The following table gives calculated values for 19 point defects in crystals that contain gallium: the maximum gap near the Fermi level and maximum shift of a host atom, obtained with r2SCAN in VASP.

```
crystal       crystal structure                                                     defect  max. gap near the Fermi level (eV)  max. shift of a host atom (Å)
MgAl2Ga2CdO8               Imm2                          Li interstitial, cell of 29 atoms                                 3.3                            1.3
GaAlN2                      R3m                        Ga-on-Al antisite, cell of 28 atoms                                 3.1                            0.1
Mg2Al3GaO8                   Cm                  O vacancy (site 7 of 8), cell of 27 atoms                                 2.9                            0.2
CrGaO3                      R3c                        Ga-on-Cr antisite, cell of 40 atoms                                 2.5                            0.0
GaInO3                      R32                        Ga-on-In antisite, cell of 40 atoms                                 2.2                            0.2
Ga2HgS4                     I-4                           H interstitial, cell of 36 atoms                                 2.0                            0.4
Al2Ga4As3P3                  Pm          Ga-on-Al antisite (site 2 of 2), cell of 24 atoms                                 1.5                            0.0
AlGaB4N6                     Cm                  N vacancy (site 4 of 6), cell of 35 atoms                                 1.5                            0.6
GaAlP2                     P3m1                           H interstitial, cell of 37 atoms                                 1.3                            0.5
AlGaAg2Se4                  I-4                        Ag-on-Ga antisite, cell of 32 atoms                                 1.2                            0.2
GaInP2                     P3m1                        Ga-on-In antisite, cell of 36 atoms                                 1.1                            0.1
GaSe                          –                 Ga-on-Se antisite, sheet, cell of 36 atoms                                 1.0                            0.2
AlGa2As3                  I-4m2                        As-on-Ga antisite, cell of 30 atoms                                 0.7                            0.2
AlGaIn2AsP3                Amm2  P vacancy (next to 1 Al, 1 Ga and 2 In), cell of 31 atoms                                 0.6                            0.6
Al5Ga3As8                    Cm                 As vacancy (site 6 of 6), cell of 31 atoms                                 0.4                            0.5
GaB2As3                    Imm2                        As-on-Ga antisite, cell of 30 atoms                                 0.3                            0.2
Ga3Sb2As                  I-4m2                           F interstitial, cell of 31 atoms                                 0.3                            0.3
Ga6SbAs5                   P31m                 As vacancy (site 1 of 2), cell of 35 atoms                                 0.3                            0.4
GaSb                   wurtzite                        Ga-on-Sb antisite, cell of 36 atoms                                 0.2                            0.2
```

Sorting the crystals by maximum shift of a host atom leaves the maximum gap near the Fermi level without any clear order, so the two appear unrelated in this set. With 3.3 eV, the maximum gap near the Fermi level of the Li interstitial in MgAl2Ga2CdO8 is the largest in the table. The maximum gap near the Fermi level of the Ga-on-Sb antisite in GaSb, 0.2 eV, is the smallest.